## Results on minimum direct gap and effective hole mass for crystals that contain silicon

For 13 crystals that contain silicon, minimum direct gap and effective hole mass were calculated with GPAW 26.7.0 at the GLLB-SC level, and the results are collected below. All structures come from an earlier relaxation with r2SCAN. Mean atomic masses were taken from the formulas, not from the calculations.

| crystal | structure | minimum direct gap (eV) | mean atomic mass (u) | hole mass (mₑ) |
|---|---|---|---|---|
| Ba2SrSi6N2O12 | P3 | 8.433 | 32.6 | 2.2 |
| Mg4SiGeO8 | P3m1 | 7.273 | 23.3 | 5.7 |
| Si2GeO6 | C2/c | 6.606 | 25.0 | 2.4 |
| HfSiO4 | P-42_1m | 6.116 | 45.1 | 2.7 |
| ZnSiN2 | Pna2_1 | 5.437 | 30.4 | 1.4 |
| SiGe3O8 | C2/m | 4.457 | 31.2 | 1.5 |
| Hf3Si3N8 | P-6 | 4.407 | 52.3 | 4.1 |
| Zn2SiSnO6 | R3 | 4.223 | 37.4 | 2.7 |
| SiSn3O8 | C2/m | 3.529 | 42.7 | 1.8 |
| Si7SnC8 | P3m1 | 3.207 | 25.7 | 0.7 |
| Si5Sn | Imm2 | 0.912 | 43.2 | 0.2 |
| Si3Ge5Sn2 | Imm2 | 0.642 | 68.5 | 0.1 |
| Si14GeSn | P-42m | 0.619 | 36.5 | 0.2 |

At 5.7 mₑ, the effective hole mass of Mg4SiGeO8 is the largest in the set, while Si3Ge5Sn2 comes lowest with 0.1 mₑ. Looking across the table, effective hole mass and minimum direct gap tend to rise together, although the trend is not strict. Against this trend, Hf3Si3N8 has a larger effective hole mass than Ba2SrSi6N2O12 (4.1 mₑ and 2.2 mₑ), but its minimum direct gap of 4.407 eV is smaller than the 8.433 eV of Ba2SrSi6N2O12. In the comparison of Zn2SiSnO6 with ZnSiN2, we found a further exception. Here Zn2SiSnO6 has the larger effective hole mass (2.7 mₑ versus 1.4 mₑ for ZnSiN2), and still its minimum direct gap is smaller (4.223 eV versus 5.437 eV). For the rest of the table the mean effective hole mass is 2.9 mₑ, whereas the 6 crystals that contain tin average 1.0 mₑ.

Calculations of this kind do not show whether all of these crystals can be made, and some exist only on paper.